Calculated distance to the site's neighbours and change in volume per atom of point defects in crystals that contain tungsten

Calculations with r2SCAN in the unnamed plane-wave code give the distance to the site's neighbours and change in volume per atom for each of the 15 point defects in crystals that contain tungsten in the table.

| crystal | crystal structure | defect | mean distance to neighbours (Å) | change in volume (%) |
|---|---|---|---|---|
| WO3 | P6/mmm | 16.7% Cu | 1.9110 | -1.2 |
| ZnWO4 | P2/c | N-doped, cell of 24 atoms | 1.8853 | 0.9 |
| WMoSi2Ge2 | Amm2 | 16.7% Hf | 2.7099 | 1.4 |
| Ta4Ru3W | I4/mmm | Nb-doped, cell of 32 atoms | 2.7614 | 0.0 |
| TaWO4 | P-42_1m | N-doped, cell of 24 atoms | 2.0054 | 0.1 |
| TiTaW2 | P2/m | 25% Bi | 3.0294 | 5.9 |
| TaW2 | Fmmm | 4.17% Nb, −1.2% biaxial strain in the (001) plane | 2.9595 | 0.3 |
| W3Si5Ge | Fmm2 | Zr-doped, cell of 27 atoms | 2.6908 | 2.2 |
| WMoN2 | P-3m1 | Nb-doped, cell of 36 atoms | 2.1862 | 0.4 |
| Nb4WCN4 | P3m1 | F-doped, cell of 40 atoms | 2.3025 | 0.3 |
| Ta2W3Si8Ge2 | Fmm2 | 16.7% Ga | 2.6716 | 0.0 |
| VWN2 | Pmm2 | Nb-doped, cell of 32 atoms | 2.1649 | 1.6 |
| WSiGe | Amm2 | Ga-doped, cell of 24 atoms | 2.7030 | -0.1 |
| WB2 | P6_3/mmc | Al-doped, cell of 48 atoms | 1.9150 | 2.6 |
| W4Si7Ge | Amm2 | Zn-doped, cell of 36 atoms | 2.6491 | 0.4 |

No crystal in the table has a distance to the site's neighbours above that of TiTaW2 with 25% Bi, which is 3.0294 Å, and none has one below that of N-doped ZnWO4, which is 1.8853 Å. The distance to the site's neighbours does not rise or fall with the change in volume per atom in any consistent manner here. A mean distance to the site's neighbours of 1.9339 Å is found for the 3 crystals that contain oxygen, against 2.5619 Å for the remaining ones.